**Ionisation energy and band gap of films with (11-20) faces**

The table below lists the ionisation energy and band gap of 11 films with (11-20) faces. All values were calculated with PBE+D4 in VASP. The crystal structures used here were relaxed beforehand with a different method, PBEsol.

| crystal | crystal structure | film | ionisation energy (eV) | band gap (eV) |
|---|---|---|---|---|
| Cd2SeS(11-20) | R3m | 6.3 Å | 5.704 | 1.7 |
| MgCdTe2(11-20) | R3m | 4.6 Å | 5.619 | 2.4 |
| Al2GaP2N(11-20) | P3m1 | 5.5 Å | 5.338 | 0.7 |
| KNaI2(11-20) | R-3m | 7.1 Å | 5.255 | 3.2 |
| GaInAsP(11-20) | P3m1 | 8.1 Å | 5.196 | 1.5 |
| LiInAsCl(11-20) | R3m | 8.4 Å | 5.177 | 1.6 |
| GaAs(11-20) | wurtzite | 10.0 Å | 5.070 | 1.2 |
| In2AsP(11-20) | R3m | 8.4 Å | 5.042 | 1.1 |
| AlBBiAs(11-20) | R3m | 7.9 Å | 4.616 | 0.4 |
| Ca2BrN(11-20) | R-3m | 5.5 Å | 2.894 | 0.6 |
| BaSrNF(11-20) | R3m | 3.8 Å | 1.978 | 0.5 |

There is a tendency in the table: where the ionisation energy is higher, the band gap is usually larger as well. It is a tendency, not a strict law, so some crystals may not follow it. One exception is given by Al2GaP2N(11-20) and LiInAsCl(11-20), with values of ionisation energy of 5.338 eV and 5.177 eV and values of band gap of 0.7 eV and 1.6 eV. Here the crystal with the higher ionisation energy, Al2GaP2N(11-20), has the smaller band gap. The crystal with the largest band gap is KNaI2(11-20) (3.2 eV), and the one with the smallest band gap is AlBBiAs(11-20) (0.4 eV). For Al2GaP2N(11-20) the ionisation energy is 5.338 eV, and for KNaI2(11-20) it is 5.255 eV, which is very close. The band gap of the two is not close at all: 0.7 eV compared with 3.2 eV.